Elastic constant C12, shear modulus, Debye temperature and band gap for a set of crystals that contain sulfur

The table below lists the elastic constant C12, shear modulus, Debye temperature and band gap of 11 crystals that contain sulfur, as calculated with r2SCAN in GPAW 26.7.0.

```
crystal            structure  C12 (GPa)  shear modulus (GPa)  elastic Debye temperature (K)  band gap (eV)
Hg4SeS3                P-43m       51.1                   13                         148.84            0.0
Cs4SeS                  R-3m       10.5                    5                         109.96            2.2
Zn2Cd2SeS3              P3m1       47.9                   23                         256.01            1.2
Li3SbS4                P-43m        2.1                    6                         189.38            3.1
KLiS                P6_3/mmc       16.9                   22                         393.11            3.4
PbS                rock salt       17.5                   32                         231.15            0.6
MgS                rock salt       44.1                   58                         589.54            3.5
Mg4Se3S                P-43m       45.4                   18                         282.08            3.4
TlCuS2                 P-4m2       35.6                   22                         225.01            0.0
Mg2ScCuS4              I-42m       58.4                   19                         314.91            2.2
BaTiS3      cubic perovskite       54.7                   44                         380.14            0.0
```

Of the crystals listed, MgS has the highest Debye temperature (589.54 K), while Cs4SeS has the lowest Debye temperature (109.96 K). If the crystals are compared pairwise, the one with the higher Debye temperature mostly also has the higher shear modulus.

The trend does not hold for Mg2ScCuS4 and PbS: although Mg2ScCuS4 has the higher Debye temperature of the two (314.91 K against 231.15 K), its shear modulus of 19 GPa is lower than the 32 GPa of PbS. A second departure from the trend is seen for Mg4Se3S and TlCuS2. Here the higher Debye temperature is held by Mg4Se3S, at 282.08 K as opposed to 225.01 K, whereas its shear modulus of 18 GPa is lower than the value of 22 GPa calculated for TlCuS2. Averaged over the 3 crystals that contain magnesium, the Debye temperature comes to 395.51 K, against 241.70 K for the crystals that do not.